For 13 crystals of space group P-3m1, the following table gives the c-axis product of resistivity and mean free path and mean nearest-neighbour distance. These values come from calculations with PBEsol, carried out in GPAW.

| crystal | c-axis product of resistivity and mean free path (×10⁻¹⁶ Ω m²) | mean nearest-neighbour distance (Å) |
|---|---|---|
| Nb2W | 5.60 | 2.79 |
| TiTa2C3 | 8.53 | 2.19 |
| Al2Ni | 8.87 | 2.45 |
| AlNi | 8.99 | 2.41 |
| TaMoC2 | 9.14 | 2.22 |
| ZrTa2C3 | 9.88 | 2.24 |
| CrMoC2 | 10.49 | 2.08 |
| GaAg3 | 10.91 | 2.80 |
| HfTa2C3 | 10.92 | 2.24 |
| Zr2VC3 | 11.05 | 2.23 |
| HfTaN2 | 18.77 | 2.24 |
| LiTiSe2 | 40.76 | 2.60 |
| SrAl2Ge2 | 177.94 | 2.68 |

Comparing the c-axis product of resistivity and mean free path with the mean nearest-neighbour distance across the table, we find no consistent pattern connecting them. Although GaAg3 and Zr2VC3 hardly differ in c-axis product of resistivity and mean free path (10.91 ×10⁻¹⁶ Ω m² and 11.05 ×10⁻¹⁶ Ω m²), they are clearly apart in mean nearest-neighbour distance, the values being 2.80 Å for GaAg3 and 2.23 Å for Zr2VC3. SrAl2Ge2 stands out with a c-axis product of resistivity and mean free path of 177.94 ×10⁻¹⁶ Ω m², the largest in the table, while the c-axis product of resistivity and mean free path of Nb2W, at 5.60 ×10⁻¹⁶ Ω m², is the smallest.